Density of states near the Fermi level and maximum atomic spin moment across point defects in crystals that contain oxygen

We calculated density of states near the Fermi level and maximum atomic spin moment for 12 point defects in crystals that contain oxygen with PBEsol, using VASP. The table gives the results.

| crystal | crystal structure | defect | DOS within 0.4 eV of the Fermi level (states/eV per atom) | max. spin moment of an atom (μB) |
|---|---|---|---|---|
| Gd2BiO2 | I4/mmm | 25% F | 0.7 | 6.735 |
| ScMnO3 | P6_3cm | Y-doped, cell of 30 atoms | 0.1 | 3.489 |
| TiFe2BiO6 | R3 | Co-doped, cell of 40 atoms | 0.5 | 3.832 |
| CdCoO2 | R-3m | 14.3% Ga | 0.6 | 2.476 |
| Ba2NbFeO6 | P4/mmm | Ca-doped, cell of 30 atoms | 0.2 | 3.235 |
| Ba2TiRuO6 | P4/mmm | O vacancy (next to 2 Ru), cell of 29 atoms | 0.4 | 0.394 |
| V2O3 | R-3c | Ti-doped, cell of 40 atoms | 0.5 | 1.160 |
| CdNi3O4 | Pm-3m | Ni-on-Cd antisite, cell of 32 atoms | 0.6 | 1.475 |
| Mg3CuO4 | Pm-3m | Fe-doped, cell of 32 atoms | 0.3 | 3.820 |
| V6O7F5 | Amm2 | C interstitial, cell of 37 atoms | 0.5 | 2.008 |
| FeAgO2 | R-3m | 25% Mn | 0.5 | 2.432 |
| Sr2Co2O5 | P4/mmm | 5% N | 0.6 | 2.237 |

Of the crystals listed, Gd2BiO2 with 25% F has the largest maximum atomic spin moment (6.735 μB) and the O vacancy in Ba2TiRuO6 the smallest maximum atomic spin moment (0.394 μB). In this set, the density of states near the Fermi level does not follow the maximum atomic spin moment in any clear way.